## Summary of density, bulk modulus, Poisson's ratio and transverse speed of sound across crystals of space group P-62m

This table holds density, bulk modulus, Poisson's ratio and transverse speed of sound of 12 crystals of space group P-62m, each computed with PET-OMat-S using UPET.

| crystal | density (g/cm³) | bulk modulus (GPa) | Poisson's ratio | transverse speed of sound (km/s) |
|---|---|---|---|---|
| GaPt2 | 16.7 | 195.0 | 0.416 | 1.438 |
| ThPtPb | 14.1 | 106.8 | 0.349 | 1.596 |
| Zr6GeBi2 | 8.4 | 100.1 | 0.303 | 2.329 |
| Ta6NiGe2 | 14.2 | 194.1 | 0.315 | 2.396 |
| NiIrSi | 12.5 | 238.4 | 0.357 | 2.461 |
| Ti3Pt3Si2Ge | 10.2 | 173.1 | 0.338 | 2.479 |
| Hf5TiTe6 | 10.1 | 102.1 | 0.241 | 2.512 |
| TiWGe | 10.6 | 185.2 | 0.329 | 2.598 |
| Zr3Ta3NiGe2 | 10.4 | 154.3 | 0.299 | 2.618 |
| HfTiTe2 | 8.8 | 95.5 | 0.235 | 2.641 |
| CoPdSi | 8.4 | 189.3 | 0.327 | 2.963 |
| VRuSi | 7.3 | 205.5 | 0.325 | 3.341 |

Of all entries, GaPt2 has the highest density at 16.7 g/cm³, while VRuSi has the lowest at 7.3 g/cm³. In most cases a higher density comes with a lower transverse speed of sound. TiWGe and Zr6GeBi2 run against this: TiWGe has the higher density (10.6 g/cm³ against 8.4 g/cm³), yet its transverse speed of sound is higher, 2.598 km/s against 2.329 km/s. Crystals that contain platinum, 3 in all, show a mean density of 13.7 g/cm³. For the others the mean is 10.1 g/cm³.